For 13 crystals that contain zirconium, the table shows the density of states near the Fermi level and volume per atom. These were obtained from PW91 calculations in GPAW. The mean atomic mass depends only on the formula, not on the calculations.

| crystal | DOS within 0.2 eV of the Fermi level (states/eV per atom) | volume per atom (Å³) | mean atomic mass (u) |
|---|---|---|---|
| ZrB2 (P6/mmm) | 0.10 | 10.2 | 37.6 |
| ZrBe5 (P6/mmm) | 0.26 | 10.4 | 22.7 |
| ZrVC2 (R-3m) | 0.46 | 10.9 | 41.5 |
| ZrN (rock salt) | 0.34 | 12.0 | 52.6 |
| Zr3VC4 (Pm-3m) | 0.35 | 12.1 | 46.6 |
| ZrTaB2 (P4/mmm) | 0.33 | 13.2 | 73.4 |
| ZrNi2 (cubic Laves) | 1.04 | 14.1 | 69.5 |
| ZrB (rock salt) | 0.60 | 14.7 | 51.0 |
| Zr3TaAl2C2 (P3m1) | 0.36 | 16.5 | 66.6 |
| ZrZn2 (cubic Laves) | 1.28 | 16.8 | 74.0 |
| ZrTaGe2 (Pmm2) | 0.49 | 18.3 | 104.4 |
| ZrTaGe2 (P4/mmm) | 0.54 | 19.2 | 104.4 |
| ZrCd2 (cubic Laves) | 1.37 | 21.4 | 105.3 |

- As a tendency, the volume per atom is larger in crystals whose density of states near the Fermi level is higher. This does not hold for every pair.
- ZrVC2 does not fit the pattern when set beside ZrTaB2. Its density of states near the Fermi level is higher (0.46 states/eV per atom against 0.33 states/eV per atom). Its volume per atom is smaller (10.9 Å³ against 13.2 Å³).
- The same holds for ZrNi2 and ZrTaGe2 (Pmm2). The density of states near the Fermi level of ZrNi2 is 1.04 states/eV per atom, and that of ZrTaGe2 (Pmm2) is 0.49 states/eV per atom. So ZrNi2 has the higher density of states near the Fermi level. But the volume per atom of ZrNi2 is smaller, with 14.1 Å³ against 18.3 Å³.